Listed are 10 point defects in crystals that contain silicon with their change in volume per atom, maximum gap near the Fermi level and distance to the site's neighbours, all calculated with LAK as implemented in VASP 6.6.1.

```
crystal    crystal structure                                                                defect  change in volume (%)  max. gap near the Fermi level (eV)  mean distance to neighbours (Å)
SiSn6O8                F-43m                                                              16.7% Ge                  -2.2                                1.98                            1.893
Si7Ge                  P-43m                                             P-doped, cell of 32 atoms                  -1.3                                0.90                            2.350
BaAlSiH                 P3m1  Sn-doped, +0.5% biaxial strain in the (0001) plane, cell of 36 atoms                   0.7                                0.96                            1.918
Si3Ge4Sn3                 Cm                                            Al-doped, cell of 30 atoms                   0.7                                0.33                            2.619
SiGeSnN4                  Pm                                            Ga-doped, cell of 28 atoms                   1.1                                1.77                            1.911
Si3N4                  I-43d                                            Ge-doped, cell of 28 atoms                   1.5                                4.81                            1.849
Mg2SiO4               spinel                                                                25% Ga                   3.4                                5.42                            1.869
SiO2                  P3_221                                                              11.1% Ga                   3.4                                5.82                            1.824
SiGe                    Amm2                     25% Sb, +1.5% biaxial strain in the (10-10) plane                   6.1                                0.34                            2.618
SrSi6N8                 Imm2                                            Ge-doped, cell of 30 atoms                   6.8                                1.89                            2.283
```

A larger maximum gap near the Fermi level generally goes with a smaller distance to the site's neighbours across these crystals. The tendency does not hold for Mg2SiO4 with 25% Ga and Ge-doped Si3N4. With a larger maximum gap near the Fermi level (5.42 eV against 4.81 eV), Mg2SiO4 with 25% Ga still has a larger distance to the site's neighbours (1.869 Å against 1.849 Å). The distance to the site's neighbours of Al-doped Si3Ge4Sn3, 2.619 Å, is the largest distance to the site's neighbours listed, while that of SiO2 with 11.1% Ga, 1.824 Å, is the smallest distance to the site's neighbours.